The table below lists the change in volume per atom, substitution energy and distance to the site's neighbours of 9 point defects in crystals that contain potassium, all calculated with PET-OMat-S+D3(BJ) in UPET 0.3.1.

<table>
<tr><th>crystal</th><th>crystal structure</th><th>defect</th><th>change in volume (%)</th><th>substitution energy (eV)</th><th>mean distance to neighbours (Å)</th></tr>
<tr><td>CsK3Br4</td><td>Im-3m</td><td>Cl-doped, cell of 32 atoms</td><td>-0.8</td><td>-0.367</td><td>3.467</td></tr>
<tr><td>K3SbSe4</td><td>R3c</td><td>P-doped, cell of 32 atoms</td><td>-0.3</td><td>2.356</td><td>2.445</td></tr>
<tr><td>KNaTaNbO6</td><td>Pmmm</td><td>Sn-doped, cell of 40 atoms</td><td>0.6</td><td>4.467</td><td>2.052</td></tr>
<tr><td>KPt2S3</td><td>R-3m</td><td>Se-doped, cell of 24 atoms</td><td>0.8</td><td>0.328</td><td>2.472</td></tr>
<tr><td>KMgF3</td><td>cubic perovskite</td><td>Rb-doped, cell of 35 atoms</td><td>0.8</td><td>0.202</td><td>2.872</td></tr>
<tr><td>K3NaS2O8</td><td>P-3m1</td><td>Rb-doped, cell of 42 atoms</td><td>1.2</td><td>0.200</td><td>2.685</td></tr>
<tr><td>KCl</td><td>rock salt</td><td>S-doped, cell of 32 atoms</td><td>1.2</td><td>3.297</td><td>3.090</td></tr>
<tr><td>KLaTi2O6</td><td>P4/mmm</td><td>Sb-doped, cell of 40 atoms</td><td>1.3</td><td>5.374</td><td>1.977</td></tr>
<tr><td>KGaF4</td><td>I-4m2</td><td>In-doped, cell of 30 atoms</td><td>2.0</td><td>0.944</td><td>2.014</td></tr>
</table>

Among these crystals, the highest substitution energy belongs to Sb-doped KLaTi2O6 (5.374 eV) and the lowest substitution energy to Cl-doped CsK3Br4 (-0.367 eV). Where the substitution energy is higher, the distance to the site's neighbours is mostly smaller. S-doped KCl and Se-doped KPt2S3 run against this tendency: the substitution energy of S-doped KCl is higher (3.297 eV against 0.328 eV), yet its distance to the site's neighbours is larger (3.090 Å against 2.472 Å).